Calculated change in volume per atom and distance to the site's neighbours of point defects in crystals that contain tin

In MACE 0.3.16, with MACE-MPA-0, the change in volume per atom and distance to the site's neighbours were calculated for 9 point defects in crystals that contain tin, and the table reports the results.

| crystal | crystal structure | defect | change in volume (%) | mean distance to neighbours (Å) |
|---|---|---|---|---|
| CdCu2SnTe4 | I-42m | 12.5% S | -4.105 | 2.47 |
| Ge15Sn | P3m1 | As-doped, cell of 48 atoms | 0.010 | 2.54 |
| SnO2 | rutile | 12.5% Au | 0.333 | 2.11 |
| AgSnSe2 | R-3m | 14.3% Pb | 0.738 | 3.03 |
| In3Au2Sn | R-3m | 8.33% Cd | 0.908 | 3.00 |
| MgSnAs2 | R3m | 25% In | 1.562 | 2.67 |
| Si3GeSnC3 | Cm | 16.7% P | 1.639 | 2.18 |
| Cu2ZnSnS4 | I-4 | Cd-doped, +2% biaxial strain in the (001) plane, cell of 32 atoms | 1.930 | 2.54 |
| SnC | P6_3mc | 25% B | 1.967 | 2.23 |

Across this set, the change in volume per atom does not follow the distance to the site's neighbours in any clear way. The distance to the site's neighbours ranges from 2.11 Å for SnO2 with 12.5% Au to 3.03 Å for AgSnSe2 with 14.3% Pb.